Calculated volume per atom, density and band gap for crystals that contain calcium

We calculate the volume per atom, density and band gap of 12 crystals that contain calcium with PBEsol in the unnamed code and collect the values in the table below. The formula alone fixes the mean atomic mass, so it is not a calculated result.

```
crystal           structure  mean atomic mass (u)  volume per atom (Å³)  density (g/cm³)  band gap (eV)
CaF2                   Pnma                  26.0                 12.19              3.5           7.71
CaMnF6                  R-3                  26.1                 14.60              3.0           3.19
CaVO3      cubic perovskite                  27.8                 10.58              4.4           0.00
Ca3GeO                Pm-3m                  41.8                 20.37              3.4           0.00
CaMn2P2               P-3m1                  42.4                 16.08              4.4           0.00
Ca3SbN                Pm-3m                  51.2                 22.16              3.8           0.33
Ca3As2                P-3m1                  54.0                 27.05              3.3           0.78
KCaHfBiO6               R3m                  56.3                 14.07              6.6           1.50
CaSe            zinc blende                  59.5                 34.36              2.9           3.14
CaTiSe3    cubic perovskite                  65.0                 23.83              4.5           0.00
Ca3PbO                Pm-3m                  68.7                 22.11              5.2           0.00
CaZrAs2                R-3m                  70.3                 22.23              5.2           0.00
```

A larger volume per atom tends to go with a higher mean atomic mass. Ca3As2 breaks the pattern relative to Ca3PbO. Its volume per atom is larger (27.05 Å³ against 22.11 Å³), and still its mean atomic mass is lower (54.0 u against 68.7 u). The volume per atom ranges from 10.58 Å³ for CaVO3 to 34.36 Å³ for CaSe.